**Calculated effective hole mass and minimum direct gap for crystals that contain oxygen**

Below you will find 7 crystals that contain oxygen. Their effective hole mass and minimum direct gap were calculated with LDA, and CP2K 2026.2 was the program used. These calculations start from structures that had already been relaxed with rev-vdW-DF2. Keep in mind that the mean atomic mass needs no calculation of this kind, since the formula already fixes it.

<table>
<tr><th>crystal</th><th>structure</th><th>hole mass (mₑ)</th><th>mean atomic mass (u)</th><th>minimum direct gap (eV)</th></tr>
<tr><td>GeO</td><td>Cmc2_1</td><td>1.140</td><td>44</td><td>2.1</td></tr>
<tr><td>MgSn3O4</td><td>P4mm</td><td>0.925</td><td>56</td><td>1.8</td></tr>
<tr><td>PbO</td><td>Cmce</td><td>2.084</td><td>112</td><td>1.7</td></tr>
<tr><td>CdSnO2</td><td>Aem2</td><td>1.122</td><td>66</td><td>1.6</td></tr>
<tr><td>SnO</td><td>Cmce</td><td>0.824</td><td>67</td><td>1.5</td></tr>
<tr><td>CdSn3O4</td><td>P4mm</td><td>0.914</td><td>67</td><td>1.2</td></tr>
<tr><td>Tl4O3</td><td>P2_1/m</td><td>0.616</td><td>124</td><td>0.8</td></tr>
</table>

One trend stands out: when the effective hole mass is larger, the minimum direct gap is in most cases larger too. Looking closely, PbO and GeO do not fit the pattern. The effective hole mass is 2.084 mₑ for PbO and 1.140 mₑ for GeO, while the minimum direct gap is 1.7 eV for PbO and 2.1 eV for GeO, so the minimum direct gap of PbO is smaller. Even with almost the same effective hole mass, 0.925 mₑ for MgSn3O4 and 0.914 mₑ for CdSn3O4, these two crystals differ clearly in minimum direct gap, at 1.8 eV and 1.2 eV. The largest effective hole mass belongs to PbO, at 2.084 mₑ. At the other end sits Tl4O3, whose effective hole mass of 0.616 mₑ is the smallest in the table.